## Calculated mean nearest-neighbour distance and density of crystals of three elements

Calculated mean nearest-neighbour distance and density for 15 crystals of three elements. Method: PBEsol. Code: VASP 6.6.1. The mean atomic mass column comes from the formula, not from the calculations.

| crystal | structure | mean nearest-neighbour distance (Å) | density (g/cm³) | mean atomic mass (u) |
|---|---|---|---|---|
| HfWN2 | P-6m2 | 2.191 | 15.05 | 98 |
| TaWSi | P3m1 | 2.557 | 13.37 | 131 |
| TaMoSi | Fmmm | 2.552 | 11.23 | 102 |
| Hf3VO8 | Immm | 1.988 | 8.46 | 60 |
| NaSnBi2 | P4/mmm | 3.393 | 8.26 | 140 |
| HfTi3N4 | P-6m2 | 2.135 | 7.97 | 47 |
| AgBiS2 | P4/mmm | 2.737 | 7.38 | 95 |
| NiPdSi2 | P2_1 | 2.402 | 7.28 | 55 |
| Ba2In2O5 | Pmm2 | 2.198 | 6.51 | 65 |
| MgCdTe2 | P-6m2 | 2.979 | 6.11 | 98 |
| GaIn2Sb3 | Pm | 2.725 | 5.65 | 111 |
| Cu4Cl2O | I4/mmm | 2.132 | 5.64 | 49 |
| BaIn2P2 | P6_3/mmc | 2.744 | 5.23 | 86 |
| KCuO2 | C2/m | 2.049 | 3.80 | 34 |
| Ba3LiN | P6_3/mmc | 2.947 | 3.75 | 87 |

Largest value of mean nearest-neighbour distance is for NaSnBi2 (3.393 Å). Smallest is for Hf3VO8 (1.988 Å). Most crystals here follow one pattern. The higher the mean atomic mass, the larger the mean nearest-neighbour distance. A few break it. Compare TaWSi and Ba3LiN. TaWSi has the higher mean atomic mass, 131 u against 87 u. But its mean nearest-neighbour distance is smaller, 2.557 Å against 2.947 Å. Same for TaMoSi and BaIn2P2. TaMoSi has the higher mean atomic mass, 102 u against 86 u. Its mean nearest-neighbour distance of 2.552 Å is still smaller than the 2.744 Å of BaIn2P2.